# Results for crystals of three elements: maximum atomic spin moment and density of states near the Fermi level

In the table that follows, 6 crystals of three elements are listed together with their maximum atomic spin moment and density of states near the Fermi level. These values were not measured but calculated, with PBEsol in Quantum ESPRESSO. The column with the mean atomic mass did not come from the calculations but from the formulas.

| crystal | structure | max. spin moment of an atom (μB) | mean atomic mass (u) | DOS within 0.2 eV of the Fermi level (states/eV per atom) |
|---|---|---|---|---|
| BaMn2Sn2 | I4/mmm | 3.52 | 96.93 | 0.404 |
| MnCoO3 | R-3 | 2.29 | 32.37 | 0.560 |
| MnCoAs | Pmm2 | 2.59 | 62.93 | 0.633 |
| Co8SiN | P-42m | 1.24 | 51.36 | 1.015 |
| Mn3MoGe4 | R3 | 2.09 | 68.91 | 0.676 |
| TiPt4Mo | F-43m | 0.75 | 154.02 | 1.040 |

- Of all the crystals listed, BaMn2Sn2 had the largest maximum atomic spin moment and TiPt4Mo the smallest.
- Where the maximum atomic spin moment was larger, the density of states near the Fermi level was mostly lower.
- An exception was found in MnCoAs and MnCoO3. Although the maximum atomic spin moment was larger for MnCoAs (2.59 μB) than for MnCoO3 (2.29 μB), the density of states near the Fermi level of MnCoAs was higher: 0.633 states/eV per atom against 0.560 states/eV per atom.